This page collects calculated density of states near the Fermi level and work function for 13 films with (001) faces. The calculations were carried out in GPAW at the MS2 level. All structures had been relaxed beforehand, with PBEsol.

```
crystal          crystal structure                     film  DOS within 0.2 eV of the Fermi level (states/eV per atom)  work function (eV)
ScBi(001)                rock salt                   14.9 Å                                                       0.17               4.153
FeB(001)                      Pnma                    4.0 Å                                                       0.25               4.682
TaC(001)                 rock salt                   11.1 Å                                                       0.31               3.585
AlAs(001)                rock salt                   15.8 Å                                                       0.40               4.740
GeSb(001)                rock salt                   11.4 Å                                                       0.45               4.684
Al(001)                        fcc                    4.0 Å                                                       0.52               4.454
TiSi2(001)                    Fddd                   10.6 Å                                                       0.53               3.705
Co2PtRuSi4(001)                  –   9 Å, Pt at the surface                                                       0.61               4.818
Ta3Si2Ge4(001)                  C2                   13.4 Å                                                       0.61               4.362
Ta2Fe7(001)                      –  13 Å, Ta at the surface                                                       0.89               4.901
Fe(001)                          –  13 Å, Fe at the surface                                                       0.97               3.830
Nb(001)                        bcc                    9.8 Å                                                       0.97               3.686
Mo(001)                          –   8 Å, Mo at the surface                                                       1.36               3.978
```

No clear relation between density of states near the Fermi level and work function is seen in this table.